Comparing longitudinal speed of sound, Young's modulus and lattice parameter a in crystals with the rock-salt structure that contain oxygen

Each row of the table is one of 7 crystals with the rock-salt structure that contain oxygen, and the columns give the longitudinal speed of sound, Young's modulus and lattice parameter a. These numbers were not measured but calculated, with PET-MAD-S 1.6 in UPET.

| crystal | longitudinal speed of sound (km/s) | Young's modulus (GPa) | a (Å) |
|---|---|---|---|
| MgO | 9.78 | 321 | 4.202 |
| CaO | 7.93 | 189 | 4.798 |
| NiO | 6.38 | 137 | 4.112 |
| ZnO | 6.32 | 199 | 4.263 |
| CdO | 5.20 | 147 | 4.704 |
| LaO | 5.11 | 159 | 5.149 |
| BaO | 4.63 | 104 | 5.541 |

The lattice parameter a spans a range from 4.112 Å for NiO up to 5.541 Å for BaO. These are the smallest and largest values in the table. Comparing any two crystals in the table, the one with the higher longitudinal speed of sound will usually have the smaller lattice parameter a. This is a general pattern rather than a rule without exceptions. CaO does not follow this pattern. Its longitudinal speed of sound of 7.93 km/s is higher than the 6.32 km/s of ZnO, yet its lattice parameter a, 4.798 Å, is larger than that of ZnO (4.263 Å).